## Computed values of density of states near the Fermi level and density for crystals of space group Imm2 that contain nitrogen

Calculations with PBE in VASP were carried out for 11 crystals of space group Imm2 that contain nitrogen. The table gives the resulting density of states near the Fermi level and density.

| crystal | DOS within 0.2 eV of the Fermi level (states/eV per atom) | density (g/cm³) |
|---|---|---|
| In5AsN4 | 0.1 | 6.4 |
| Ti2WMoCN | 0.8 | 8.8 |
| ZrHfNb2VN5 | 0.5 | 8.8 |
| ZrTaNbN3 | 0.4 | 10.0 |
| AlWN2 | 0.3 | 10.2 |
| Hf2TiCN2 | 0.3 | 10.9 |
| Hf2Ti2WN5 | 0.5 | 11.1 |
| WMo3N2 | 0.6 | 11.3 |
| ZrHf3N4 | 0.3 | 12.0 |
| WMoN2 | 0.5 | 12.4 |
| Ta2CN | 0.5 | 14.3 |

Ta2CN shows the highest density, 14.3 g/cm³, whereas In5AsN4 shows the lowest, 6.4 g/cm³. The table does not suggest any clear connection between the density and the density of states near the Fermi level.